Survey of lattice parameter b and lattice parameter a in crystals of space group Immm that contain selenium

Here are 6 crystals of space group Immm that contain selenium with their lattice parameter b and lattice parameter a. Every value was computed with WC, and the runs were done in SIESTA.

| crystal | b (Å) | a (Å) |
|---|---|---|
| Ge2SnSe3 | 5.780 | 4.073 |
| MgHg2TeSe2 | 5.809 | 4.016 |
| Cd3TeSe2 | 5.813 | 4.055 |
| Al2GaInTe3Se | 5.888 | 5.835 |
| Sn3TeSe2 | 6.141 | 4.326 |
| Pb3TeSe2 | 6.277 | 4.419 |

Sorting the table by lattice parameter a shows that the lattice parameter b mostly increases along with it, in the sense that a larger lattice parameter a tends to go with a larger lattice parameter b. An exception to this trend shows up with Ge2SnSe3 and MgHg2TeSe2. Although Ge2SnSe3 has the larger lattice parameter a of the two (4.073 Å against 4.016 Å), its lattice parameter b is smaller, at 5.780 Å against 5.809 Å. The lattice parameter a spans from 4.016 Å for MgHg2TeSe2 up to 5.835 Å for Al2GaInTe3Se.